## Crystals that contain tantalum and their calculated elastic constant C33, maximum zone-centre phonon frequency without LO shift and elastic constant C12

The table below lists the elastic constant C33, maximum zone-centre phonon frequency without LO shift and elastic constant C12 of 15 crystals that contain tantalum, calculated with PET-OMAD-S in UPET. For clarity, the mean atomic mass is derived from the formula and is not a calculated result.

```
crystal,structure,C33 (GPa),"max. phonon at Γ, no LO shift (cm⁻¹)",mean atomic mass (u),C12 (GPa)
TaW3,R-3m,394.22,208,183.12,199
TaWN,P4/nmm,561.86,615,126.27,295
HfTaCu2,P-6m2,248.44,205,121.63,141
TaGe2Sn,P3m1,107.59,242,111.23,43
Ta6AlGeC4,P-6m2,319.51,646,102.78,123
Ta2NbC3,I4/mmm,605.34,635,81.81,270
TaSi2,P6_222,391.15,396,79.04,71
Ta3Nb2C5,R3m,188.59,683,78.87,364
HfTa2SiC4,P3m1,268.84,818,77.06,120
TaSiGeC,R3m,212.42,668,73.42,97
TiTaNb2C2,P3m1,320.16,647,73.11,97
TaGaC2,P6_3mc,252.29,806,68.67,144
TaWMo2Si8,I-4m2,445.30,409,65.11,61
NaTaN2,R-3m,190.38,664,57.99,93
Li2TaAsO6,P4/m,460.48,864,36.57,135
```

At the upper end of the maximum zone-centre phonon frequency without LO shift values is Li2TaAsO6 with 864 cm⁻¹. At the lower end is HfTaCu2 with 205 cm⁻¹. Crystals with a higher maximum zone-centre phonon frequency without LO shift tend to have a lower mean atomic mass, although the trend is not strict. An exception is Ta3Nb2C5: its maximum zone-centre phonon frequency without LO shift (683 cm⁻¹) is higher than that of TaWMo2Si8 (409 cm⁻¹), yet its mean atomic mass (78.87 u) is higher than that of TaWMo2Si8 (65.11 u). TaW3 and HfTaCu2 have nearly the same maximum zone-centre phonon frequency without LO shift (208 cm⁻¹ and 205 cm⁻¹), but clearly different mean atomic masses (183.12 u and 121.63 u).